## Shear modulus, maximum zone-centre phonon frequency without LO shift, mean nearest-neighbour distance and bulk modulus for a set of crystals of three elements

This table contains shear modulus, maximum zone-centre phonon frequency without LO shift, mean nearest-neighbour distance and bulk modulus of 8 crystals of three elements. The values come from PET-OMAD-S calculations run in UPET.

<table>
<tr><th>crystal</th><th>shear modulus (GPa)</th><th>max. phonon at Γ, no LO shift (cm⁻¹)</th><th>mean nearest-neighbour distance (Å)</th><th>bulk modulus (GPa)</th></tr>
<tr><td>Ba5Br8Cl2 (P4/n)</td><td>10</td><td>178</td><td>3.1863</td><td>24</td></tr>
<tr><td>TlCN2 (P6_3/mmc)</td><td>13</td><td>1928</td><td>1.5743</td><td>44</td></tr>
<tr><td>PdBiSe (P2_13)</td><td>30</td><td>179</td><td>2.6392</td><td>89</td></tr>
<tr><td>Ti2AlGa (Pmmm)</td><td>62</td><td>317</td><td>2.7633</td><td>114</td></tr>
<tr><td>HfTiSi4 (Amm2)</td><td>94</td><td>446</td><td>2.5231</td><td>133</td></tr>
<tr><td>Ta3NbSi4 (Pmm2)</td><td>59</td><td>408</td><td>2.6402</td><td>178</td></tr>
<tr><td>YSc7N8 (Cmmm)</td><td>156</td><td>663</td><td>2.2152</td><td>196</td></tr>
<tr><td>TaNbC2 (P-4m2)</td><td>64</td><td>718</td><td>2.0760</td><td>220</td></tr>
</table>

- The largest mean nearest-neighbour distance in the table belongs to Ba5Br8Cl2 (3.1863 Å), the smallest to TlCN2 (1.5743 Å).
- The data show a tendency for mean nearest-neighbour distance to decrease as maximum zone-centre phonon frequency without LO shift increases: entries with a higher maximum zone-centre phonon frequency without LO shift mostly have a smaller mean nearest-neighbour distance.
- The tendency does not hold for Ti2AlGa compared with PdBiSe. With maximum zone-centre phonon frequency without LO shift values of 317 cm⁻¹ and 179 cm⁻¹, their mean nearest-neighbour distances are 2.7633 Å and 2.6392 Å, so the mean nearest-neighbour distance of Ti2AlGa is larger.